Below you find the density, minimum optical phonon frequency and maximum zone-centre phonon frequency without LO shift of 8 crystals of space group R-3m that contain sulfur. None of these values were measured. They were calculated with rev-vdW-DF2 in VASP 6.6.1.

```
crystal  density (g/cm³)  min. optical phonon at Γ (cm⁻¹)  max. phonon at Γ, no LO shift (cm⁻¹)
Bi2S3              6.548                               42                                   258
Ge2SeS             5.047                             -100                                   194
InS                4.559                               45                                   285
CuS2               4.384                              115                                   271
GaS                3.869                               74                                   354
NaSbS2             3.816                               71                                   253
BS                 2.617                              203                                  1031
AlS                2.243                               88                                   490
```

Which crystal has the highest density? The answer is Bi2S3, with 6.548 g/cm³. The lowest density is found for AlS, with 2.243 g/cm³. There is a tendency in the table. Crystals with a higher density generally show a lower minimum optical phonon frequency. It holds for most crystals, but not necessarily for all. Here is one exception. The density of CuS2 is 4.384 g/cm³, and that of NaSbS2 is 3.816 g/cm³. So CuS2 has the higher density. But the minimum optical phonon frequency of CuS2 is higher: 115 cm⁻¹, compared with 71 cm⁻¹ for NaSbS2. Follow the density along BS 2.617 g/cm³, AlS 2.243 g/cm³, GaS 3.869 g/cm³, InS 4.559 g/cm³. It does not move steadily in one direction as the element moves down its group. A phonon frequency can come out imaginary. In this table such a frequency is shown with a minus sign. So a negative entry means that this form of the structure is not stable.